**Table of crystals that contain silicon: densities**

Below, the densities of 12 crystals that contain silicon are shown. These values were obtained from r2SCAN calculations in the unnamed plane-wave code. No calculation gives the mean atomic mass. It is read from the formula.

```
crystal	structure	density (g/cm³)	mean atomic mass (u)
HfPdSi2	Pmc2_1	8.6	85.3
Ni4SiGe	Pmn2_1	8.3	55.9
Zr2SiN3	P-3m1	6.6	42.1
ZrHfTi2Si8	Amm2	5.3	49.2
SiGe3Sn2	Cmc2_1	5.2	80.6
YScSi	I4/mmm	3.9	54.0
LiY2Si2	P4/mbm	3.7	48.2
Si3GeSn2P8	Pm	3.4	45.9
HfSiO4	P6_3mc	3.3	45.1
HfSiO4	F-43m	3.3	45.1
Si7Sn	R3m	3.0	39.4
Si5C7	Cm	3.0	18.7
```

When the crystals are compared, a higher density is usually matched by a higher mean atomic mass. One exception is Zr2SiN3 compared with LiY2Si2: Zr2SiN3 has the higher density of the two (6.6 g/cm³ against 3.7 g/cm³), yet its mean atomic mass is lower (42.1 u against 48.2 u). LiY2Si2 is less dense than Zr2SiN3, although its atoms are heavier. This is explained by the room they take up. The volume per atom is 21.54 Å³ for LiY2Si2, against 10.57 Å³ for Zr2SiN3. Since density is mean atomic mass divided by volume per atom, the larger volume accounts for the difference.